Calculations with PBE in CP2K 2026.2 were carried out for 18 crystals that contain germanium, and the resulting effective hole masses are collected below. All calculations were performed on structures relaxed with PBEsol. Mean atomic masses were determined from the formulae and are not outputs of the calculations. Calculations of this kind do not show whether all of these crystals can be made, and some of them exist only on paper.

```json
[
  {"crystal": "CsKGe2Cl6", "structure": "P4/mmm", "mean atomic mass (u)": 53.00, "hole mass (mₑ)": 0.06},
  {"crystal": "Si3Ge7", "structure": "R3m", "mean atomic mass (u)": 59.27, "hole mass (mₑ)": 0.07},
  {"crystal": "SiGe2", "structure": "P3m1", "mean atomic mass (u)": 57.78, "hole mass (mₑ)": 0.09},
  {"crystal": "Si5Ge3", "structure": "Cm", "mean atomic mass (u)": 44.79, "hole mass (mₑ)": 0.17},
  {"crystal": "Si4Ge", "structure": "R3m", "mean atomic mass (u)": 36.99, "hole mass (mₑ)": 0.19},
  {"crystal": "ZnGeP2", "structure": "I-42d", "mean atomic mass (u)": 49.99, "hole mass (mₑ)": 0.19},
  {"crystal": "Si3GeC2", "structure": "C222_1", "mean atomic mass (u)": 30.15, "hole mass (mₑ)": 0.39},
  {"crystal": "Ti2GePbO6", "structure": "P4/mmm", "mean atomic mass (u)": 47.16, "hole mass (mₑ)": 0.42},
  {"crystal": "Si2GeN4", "structure": "P2_1/m", "mean atomic mass (u)": 26.40, "hole mass (mₑ)": 1.09},
  {"crystal": "Si3Ge3N8", "structure": "Pm", "mean atomic mass (u)": 29.59, "hole mass (mₑ)": 1.23},
  {"crystal": "Hf2SiGeO8", "structure": "P3m1", "mean atomic mass (u)": 48.81, "hole mass (mₑ)": 1.46},
  {"crystal": "ZrHfSiGeO8", "structure": "P2", "mean atomic mass (u)": 41.54, "hole mass (mₑ)": 1.52},
  {"crystal": "GeSn3O8", "structure": "Cmmm", "mean atomic mass (u)": 46.40, "hole mass (mₑ)": 1.55},
  {"crystal": "TiSiGeSnO8", "structure": "Imm2", "mean atomic mass (u)": 32.94, "hole mass (mₑ)": 1.65},
  {"crystal": "Si3GeO8", "structure": "C2", "mean atomic mass (u)": 23.74, "hole mass (mₑ)": 2.24},
  {"crystal": "SiGeO4", "structure": "C222_1", "mean atomic mass (u)": 27.45, "hole mass (mₑ)": 2.56},
  {"crystal": "Si4GeSnO12", "structure": "C2", "mean atomic mass (u)": 27.54, "hole mass (mₑ)": 3.37},
  {"crystal": "Si2GePbO8", "structure": "C2", "mean atomic mass (u)": 38.67, "hole mass (mₑ)": 3.66}
]
```

At the ends of the range of the effective hole mass stand Si2GePbO8 (3.66 mₑ) and CsKGe2Cl6 (0.06 mₑ). The mean atomic mass and the effective hole mass tend to move in opposite directions, a higher mean atomic mass usually being accompanied by a smaller effective hole mass. One departure from this is found for Si2GePbO8 compared with Si2GeN4. The mean atomic mass is higher for Si2GePbO8 (38.67 u against 26.40 u), but the effective hole mass is larger (3.66 mₑ against 1.09 mₑ). The tendency is also broken by GeSn3O8 and Si3GeC2: the mean atomic mass is higher for GeSn3O8 (46.40 u) than for Si3GeC2 (30.15 u), yet the effective hole mass of GeSn3O8, 1.55 mₑ, is larger than the 0.39 mₑ found for Si3GeC2. Averaged over the 9 crystals that contain oxygen, the effective hole mass is 2.05 mₑ. For the remaining crystals the average is 0.39 mₑ.